Below are 11 films with (100) faces. For each, the density of states near the Fermi level, mean nearest-neighbour distance and work function are given. The values come from r2SCAN+rVV10 calculations in the unnamed code.

```json
[
  {"crystal": "YRh2Ge2(100)", "crystal structure": "I4/mmm", "film": "4.1 Å", "DOS within 0.2 eV of the Fermi level (states/eV per atom)": 0.7, "mean nearest-neighbour distance (Å)": 2.4711, "work function (eV)": 4.5},
  {"crystal": "V8N(100)", "crystal structure": "P4_2/mnm", "film": "12.9 Å", "DOS within 0.2 eV of the Fermi level (states/eV per atom)": 1.0, "mean nearest-neighbour distance (Å)": 2.1956, "work function (eV)": 4.9},
  {"crystal": "IrO2(100)", "crystal structure": "rutile", "film": "6.8 Å", "DOS within 0.2 eV of the Fermi level (states/eV per atom)": 0.7, "mean nearest-neighbour distance (Å)": 1.9412, "work function (eV)": 6.4},
  {"crystal": "TiSi(100)", "crystal structure": "Pnma", "film": "13.1 Å", "DOS within 0.2 eV of the Fermi level (states/eV per atom)": 0.5, "mean nearest-neighbour distance (Å)": 2.4535, "work function (eV)": 3.0},
  {"crystal": "NiGe(100)", "crystal structure": "Pnma", "film": "8.0 Å", "DOS within 0.2 eV of the Fermi level (states/eV per atom)": 0.5, "mean nearest-neighbour distance (Å)": 2.3422, "work function (eV)": 4.8},
  {"crystal": "ThCoSi3(100)", "crystal structure": "I4mm", "film": "8.3 Å", "DOS within 0.2 eV of the Fermi level (states/eV per atom)": 0.3, "mean nearest-neighbour distance (Å)": 2.3941, "work function (eV)": 3.9},
  {"crystal": "La2Ni2Sn(100)", "crystal structure": "P4/mbm", "film": "3.7 Å", "DOS within 0.2 eV of the Fermi level (states/eV per atom)": 0.9, "mean nearest-neighbour distance (Å)": 2.5054, "work function (eV)": 2.4},
  {"crystal": "NiPdSi2(100)", "crystal structure": "Pmn2_1", "film": "6.8 Å", "DOS within 0.2 eV of the Fermi level (states/eV per atom)": 0.4, "mean nearest-neighbour distance (Å)": 2.2805, "work function (eV)": 4.8},
  {"crystal": "Ru3W3Se2O10(100)", "crystal structure": "–", "film": "10 Å, Se at the surface", "DOS within 0.2 eV of the Fermi level (states/eV per atom)": 0.3, "mean nearest-neighbour distance (Å)": 1.9856, "work function (eV)": 4.7},
  {"crystal": "Ti2BC(100)", "crystal structure": "P2_1/m", "film": "13.1 Å", "DOS within 0.2 eV of the Fermi level (states/eV per atom)": 0.3, "mean nearest-neighbour distance (Å)": 2.0112, "work function (eV)": 3.2},
  {"crystal": "Ru3W3S2O10(100)", "crystal structure": "–", "film": "10 Å, S at the surface", "DOS within 0.2 eV of the Fermi level (states/eV per atom)": 0.2, "mean nearest-neighbour distance (Å)": 1.9690, "work function (eV)": 5.0}
]
```

The work function and the mean nearest-neighbour distance tend to move in opposite directions. A larger work function usually comes with a smaller mean nearest-neighbour distance. Not every pair fits. For NiGe(100) the work function is 4.8 eV and the mean nearest-neighbour distance is 2.3422 Å. For Ti2BC(100) they are 3.2 eV and 2.0112 Å. The mean nearest-neighbour distance of NiGe(100) is larger, although its work function is larger. V8N(100) is also an exception. Its work function is larger than that of Ru3W3Se2O10(100), 4.9 eV against 4.7 eV. Yet its mean nearest-neighbour distance is larger: 2.1956 Å against 1.9856 Å.